Computed densities of states near the Fermi level of crystals that contain nitrogen

We run VASP with OFR2 on 11 crystals that contain nitrogen and report their calculated densities of states near the Fermi level in the table. The crystal structures stem from an earlier PBEsol relaxation. Unlike the other columns, the mean atomic mass depends only on the formula.

```
crystal   structure  DOS within 0.2 eV of the Fermi level (states/eV per atom)  mean atomic mass (u)
Mn3N2        I4/mmm                                                      0.649                 38.57
VMoN2          Pnnm                                                      0.480                 43.73
NbMoN2         Pnnm                                                      0.449                 54.22
HfMoN2         Pnnm                                                      0.420                 75.61
TiMoN2         Pnnm                                                      0.390                 42.96
Ta3W2N5       P-6m2                                                      0.360                 98.06
Ti2Ta3N5      P-6m2                                                      0.300                 70.86
Co3N2        I4/mmm                                                      0.295                 40.96
InBN2         P-3m1                                                      0.223                 38.41
Ta3V2N5       P-6m2                                                      0.090                 71.48
Zn3N2        I4/mmm                                                      0.089                 44.83
```

The table places Mn3N2 at the top in density of states near the Fermi level, with 0.649 states/eV per atom, and Zn3N2 at the bottom, with 0.089 states/eV per atom. Sorting by the mean atomic mass leaves the density of states near the Fermi level without any clear pattern. For the 4 crystals that contain molybdenum, the mean density of states near the Fermi level is 0.435 states/eV per atom, while the remaining crystals average 0.287 states/eV per atom. Mn3N2 and InBN2 have nearly the same mean atomic mass (38.57 u and 38.41 u) but clearly different values of the density of states near the Fermi level (0.649 states/eV per atom and 0.223 states/eV per atom).